### Volume per atom and density of crystals of three elements, calculated values

Using the unnamed code with r2SCAN+D4+SOC, the volume per atom and density were calculated for 9 crystals of three elements, and the results are collected below. The mean atomic mass is not a calculated result but follows directly from the chemical formula.

```
crystal,structure,volume per atom (Å³),density (g/cm³),mean atomic mass (u)
AlHO2,Pmn2_1,6.992,3.56,15.0
BiAsTe3,C2/m,32.347,6.84,133.3
Zn2BiBr,R3m,30.301,5.75,104.9
Sb2TeSe2,R3m,29.149,6.03,105.8
H9C14I,Pnma,11.211,1.88,12.7
CdH6C2,P2_1/c,10.136,2.59,15.8
LuHO2,Pmn2_1,10.772,8.02,52.0
AsPTe3,C2/m,27.431,5.92,97.7
Zn2PBr,P3m1,23.505,4.27,60.4
```

The volume per atom ranges from 6.992 Å³ for AlHO2 to 32.347 Å³ for BiAsTe3. As a rule, though not without exception, the crystals with a larger volume per atom also show a higher mean atomic mass. H9C14I and CdH6C2 run against this tendency. The volume per atom of H9C14I is larger (11.211 Å³ against 10.136 Å³), yet its mean atomic mass is lower (12.7 u against 15.8 u).